How crystals that contain molybdenum differ in mean nearest-neighbour distance, formation energy and maximum atomic spin moment

Here are 9 crystals that contain molybdenum, with their mean nearest-neighbour distance, formation energy and maximum atomic spin moment as calculated with PBEsol using the unnamed plane-wave code. The column for mean atomic mass is the exception here: it is read off the formula, not computed.

| crystal | structure | mean nearest-neighbour distance (Å) | mean atomic mass (u) | formation energy (eV/atom) | max. spin moment of an atom (μB) |
|---|---|---|---|---|---|
| KEuHfMoO6 | F-43m | 2.1354 | 56.15 | -2.7211 | 6.681 |
| FeMoGe | P-62m | 2.4346 | 74.81 | -0.1061 | 1.534 |
| HfNbVMoO8 | Pmmm | 1.9906 | 45.52 | -2.5344 | 1.233 |
| Co2NiMo2 | I4/mmm | 2.4958 | 73.69 | 0.1138 | 1.088 |
| MnMo | P4/mmm | 2.5642 | 75.44 | 0.1264 | 0.877 |
| Na2Cu2MoO6 | C2/m | 1.9892 | 33.18 | -1.3769 | 0.524 |
| Co5RhMo2 | Amm2 | 2.4860 | 73.68 | -0.1077 | 0.483 |
| Ti3Mn4Mo | Fmmm | 2.5367 | 57.41 | -0.2813 | 0.347 |
| GaMo4Se8 | F-43m | 2.4383 | 83.48 | -0.6205 | 0.138 |

Looking at mean nearest-neighbour distance alone, MnMo leads with 2.5642 Å, and Na2Cu2MoO6 trails with 1.9892 Å. By and large, the larger the mean nearest-neighbour distance, the higher the formation energy. The tendency has exceptions, among them KEuHfMoO6 and Na2Cu2MoO6. Although the mean nearest-neighbour distance of KEuHfMoO6 is larger, at 2.1354 Å against 1.9892 Å, its formation energy is lower: -2.7211 eV/atom against -1.3769 eV/atom. Likewise, the mean nearest-neighbour distance of Ti3Mn4Mo is larger than that of FeMoGe, 2.5367 Å compared with 2.4346 Å, and still its formation energy is lower: -0.2813 eV/atom for Ti3Mn4Mo, -0.1061 eV/atom for FeMoGe. In mean nearest-neighbour distance, HfNbVMoO8 and Na2Cu2MoO6 hardly differ (1.9906 Å and 1.9892 Å), yet the formation energy of HfNbVMoO8 is -2.5344 eV/atom while that of Na2Cu2MoO6 is -1.3769 eV/atom.

Calculations of this kind cannot tell whether all of these crystals can actually be made, and some of them exist only on paper.